### Computed outward shift of the neighbours, maximum shift of a host atom and defect formation energy for germanium vacancies in crystals that contain germanium

We calculate outward shift of the neighbours, maximum shift of a host atom and defect formation energy for 13 germanium vacancies in crystals that contain germanium with PBEsol, running GPAW, and list the results below.

```
crystal   crystal structure                                                                  defect  mean outward shift of neighbours (Å)  max. shift of a host atom (Å)  defect formation energy (eV)
SiGeO4                 Cmmm  Ge vacancy, −2.25% biaxial strain in the (001) plane, cell of 23 atoms                                  0.05                           0.11                         11.15
Si3Ge3N8               R-3m                              Ge vacancy (4-fold site), cell of 27 atoms                                  0.16                           0.18                          8.18
Si3Ge                Pmn2_1   Ge vacancy, +1.5% biaxial strain in the (001) plane, cell of 31 atoms                                 -0.21                           0.25                          3.81
Si5Ge3                 P3m1                              Ge vacancy (site 1 of 3), cell of 31 atoms                                 -0.17                           0.30                          3.14
Ge                 I4_1/amd     Ge vacancy, +1% biaxial strain in the (001) plane, cell of 31 atoms                                 -0.37                           0.37                          2.58
Si2GeC                 P3m1    Ge vacancy, +2% biaxial strain in the (0001) plane, cell of 35 atoms                                  0.24                           0.45                          2.77
SiGe2              I4_1/amd                                            Ge vacancy, cell of 29 atoms                                 -0.40                           0.48                          3.01
SiGe                   Imm2     Ge vacancy, −1% biaxial strain in the (001) plane, cell of 31 atoms                                 -0.31                           0.48                          3.01
SiGe3                 P-4m2                    Ge vacancy (next to 2 Ge and 2 Si), cell of 31 atoms                                 -0.38                           0.48                          3.10
Si4Ge7Sn               P3m1                              Ge vacancy (site 2 of 7), cell of 35 atoms                                 -0.45                           0.51                          0.69
Si2Ge                  Imm2                                            Ge vacancy, cell of 29 atoms                                 -0.38                           0.58                          3.53
Si3Ge2                  R3m                    Ge vacancy (next to 1 Ge and 3 Si), cell of 29 atoms                                 -0.60                           2.24                          2.39
Si3Ge2Sn               Imm2                             Ge vacancy (next to 4 Si), cell of 29 atoms                                 -0.65                           2.41                          1.11
```

We see a general tendency for a larger maximum shift of a host atom to go with a lower defect formation energy. Not every pair follows the pattern. For the Ge vacancy in Si2Ge and the Ge vacancy in Ge, the maximum shifts of a host atom are 0.58 Å and 0.37 Å, so the Ge vacancy in Si2Ge has the larger maximum shift of a host atom, yet the defect formation energies are 3.53 eV and 2.58 eV, and the defect formation energy of the Ge vacancy in Si2Ge is the higher one.